The table lists the mean nearest-neighbour distance, density of states near the Fermi level and density of 11 crystals of two elements, calculated with RPBE in GPAW.

| crystal | structure | mean nearest-neighbour distance (Å) | DOS within 0.2 eV of the Fermi level (states/eV per atom) | density (g/cm³) |
|---|---|---|---|---|
| VPd3 | Cu3Au type | 2.7796 | 1.27 | 10.1 |
| SiSn3 | P3m1 | 2.7217 | 0.08 | 4.8 |
| IrMo | P-3m1 | 2.7283 | 1.00 | 15.5 |
| InP | rock salt | 2.7891 | 0.56 | 5.6 |
| PtBi | NiAs type | 2.8673 | 0.51 | 13.9 |
| SiSn | R-3m | 2.5976 | 0.21 | 4.3 |
| BaSi2 | CdI2 type | 2.7681 | 0.32 | 4.0 |
| AuPd3 | Cu3Au type | 2.8560 | 1.32 | 13.0 |
| CoSi2 | fluorite | 2.3392 | 0.36 | 4.8 |
| SiC | WC type | 2.1088 | 0.29 | 3.6 |
| NbN | rock salt | 2.2150 | 0.46 | 8.2 |

AuPd3 has the highest density of states near the Fermi level, 1.32 states/eV per atom, and SiSn3 the lowest, 0.08 states/eV per atom. As a rule, where the density of states near the Fermi level is higher, the density is higher too. Exceptions exist. For BaSi2, the density of states near the Fermi level is 0.32 states/eV per atom and the density 4.0 g/cm³, for SiSn3 they are 0.08 states/eV per atom and 4.8 g/cm³, so the density of states near the Fermi level of BaSi2 is higher while its density is lower. One more counterexample is given by VPd3 and PtBi. The density of states near the Fermi level of VPd3, 1.27 states/eV per atom, is higher than the 0.51 states/eV per atom of PtBi, yet the density of VPd3, 10.1 g/cm³, is lower than the 13.9 g/cm³ of PtBi.